Below are 10 point defects in crystals that contain cadmium with their defect formation energy, outward shift of the neighbours and gap between filled and empty levels, each calculated with PBEsol using the unnamed code.

\begin{tabular}{lrrrrr}
\hline
crystal & crystal structure & defect & defect formation energy (eV) & mean outward shift of neighbours (Å) & gap between filled and empty levels (eV) \\
\hline
TiCdCu2S4 & I-42m & Cd-on-Cu antisite, cell of 32 atoms & 0.3 & 0.209 & 0.000 \\
Cd3Hg3Te3Se2S & Cm & Te-on-Hg antisite (site 2 of 2), cell of 36 atoms & 1.7 & 0.098 & 0.000 \\
MgCd5S6 & P3m1 & Cd-on-Mg antisite, cell of 48 atoms & 1.5 & 0.060 & 1.261 \\
Zn2CdHgS4 & Cm & Hg-on-Cd antisite, +1\% biaxial strain in the (10-10) plane, cell of 32 atoms & 0.9 & 0.016 & 0.573 \\
Cd2AsP3 & C2 & As-on-Cd antisite, cell of 24 atoms & 1.8 & -0.010 & 0.000 \\
CdHgSeS & Pmm2 & Se-on-Hg antisite, cell of 32 atoms & 1.8 & -0.010 & 0.214 \\
Cd3HgTe2SeS & Cm & Hg vacancy, cell of 31 atoms & 2.0 & -0.261 & 0.000 \\
Cd2Hg2TeSe3 & Pm & Hg vacancy (next to 3 Se and 1 Te), cell of 31 atoms & 1.8 & -0.270 & 0.000 \\
Cd3Se2S & Cm & Se vacancy (site 3 of 4), cell of 35 atoms & 2.5 & -0.320 & 1.271 \\
CdGeAs2 & I-42d & Cd vacancy, cell of 31 atoms & 1.9 & -0.354 & 0.000 \\
\hline
\end{tabular}

The defect formation energy ranges from 0.3 eV for the Cd-on-Cu antisite in TiCdCu2S4 to 2.5 eV for the Se vacancy in Cd3Se2S. As a rule, the outward shift of the neighbours is smaller where the defect formation energy is higher, with some exceptions. Compared with the Hg-on-Cd antisite in Zn2CdHgS4, the Te-on-Hg antisite in Cd3Hg3Te3Se2S has a higher defect formation energy (1.7 eV against 0.9 eV) and still an outward shift of the neighbours that is larger (0.098 Å against 0.016 Å). A mean defect formation energy of 2.0 eV holds for the 5 crystals that contain selenium, against 1.3 eV for the rest. Each defect is neutral, and its energy counts atoms as exchanged with the pure elements.